**Effective hole mass and band gap of crystals that contain sulfur**

This table contains calculated values of effective hole mass and band gap for 8 crystals that contain sulfur. All calculations were done in VASP using MVS. Before the calculations, the structures were relaxed using HSE06.

| crystal | hole mass (mₑ) | band gap (eV) |
|---|---|---|
| Zn2SeS (P-4m2) | 0.44 | 2.884 |
| Al2CuAuS4 (I-4) | 1.23 | 2.176 |
| Ag2HgSiTe3S (Cm) | 0.35 | 1.355 |
| AlAuS2 (I-42d) | 1.00 | 1.902 |
| Ag3TeC3S2N3 (Cm) | 0.74 | 3.006 |
| Be4SO3 (Imma) | 0.81 | 5.106 |
| Ag3Te2C3SN3 (Cm) | 0.61 | 2.738 |
| Be8S7O (Imm2) | 0.77 | 3.475 |

No clear relation between the band gap and the effective hole mass can be seen in this table. The effective hole mass is largest for Al2CuAuS4 (1.23 mₑ) and smallest for Ag2HgSiTe3S (0.35 mₑ).